Calculated defect formation energy, outward shift of the neighbours, maximum shift of a host atom and gap between filled and empty levels for selenium vacancies

The values in the table are computed ones: the defect formation energy, outward shift of the neighbours, maximum shift of a host atom and gap between filled and empty levels of 10 selenium vacancies, from rev-vdW-DF2 runs in VASP.

| crystal | crystal structure | defect | defect formation energy (eV) | mean outward shift of neighbours (Å) | max. shift of a host atom (Å) | gap between filled and empty levels (eV) |
|---|---|---|---|---|---|---|
| WMoTe3Se | P3m1 | Se vacancy, cell of 23 atoms | 3.5 | −0.025 | 0.03 | 0.000 |
| InGe2SbSe5 | P3m1 | Se vacancy (site 1 of 5), cell of 35 atoms | 1.6 | 0.193 | 0.40 | 0.000 |
| MoTeSe | P-3m1 | Se vacancy, +1.2% biaxial strain in the (0001) plane, cell of 23 atoms | 3.4 | −0.025 | 0.04 | 0.000 |
| Mo4Te4Se3S | Pm | Se vacancy (site 1 of 3), cell of 23 atoms | 3.2 | −0.045 | 0.06 | 0.030 |
| In2TeSe | P3m1 | Se vacancy (site 1 of 2), cell of 31 atoms | 2.4 | −0.259 | 0.26 | 0.202 |
| WSeS | P6_3mc | Se vacancy, cell of 23 atoms | 2.9 | −0.067 | 0.08 | 0.403 |
| WMoTe2Se2 | P3m1 | Se vacancy (next to 3 W), +2.25% biaxial strain in the (0001) plane, cell of 23 atoms | 3.5 | −0.105 | 0.13 | 0.410 |
| GeSe | R3m | Se vacancy, cell of 31 atoms | 1.6 | −0.106 | 0.70 | 0.503 |
| W2Se3S | Pmn2_1 | Se vacancy (site 2 of 3), cell of 23 atoms | 2.9 | −0.083 | 0.14 | 0.633 |
| W3MoSe8 | P-6m2 | Se vacancy (site 1 of 4), cell of 35 atoms | 3.1 | −0.086 | 0.10 | 0.691 |

Most crystals with a larger outward shift of the neighbours show a smaller gap between filled and empty levels, but this holds as a tendency rather than a rule. An example that breaks the trend is the Se vacancy in W2Se3S, which has a larger outward shift of the neighbours than the Se vacancy in In2TeSe (−0.083 Å and −0.259 Å) but a gap between filled and empty levels that is larger (0.633 eV and 0.202 eV). Of the crystals in the table, 5 contain tellurium. Their mean gap between filled and empty levels is 0.128 eV, while the others have a mean of 0.446 eV. All defects here carry no charge. Their energies are given for atoms exchanged with the pure elements.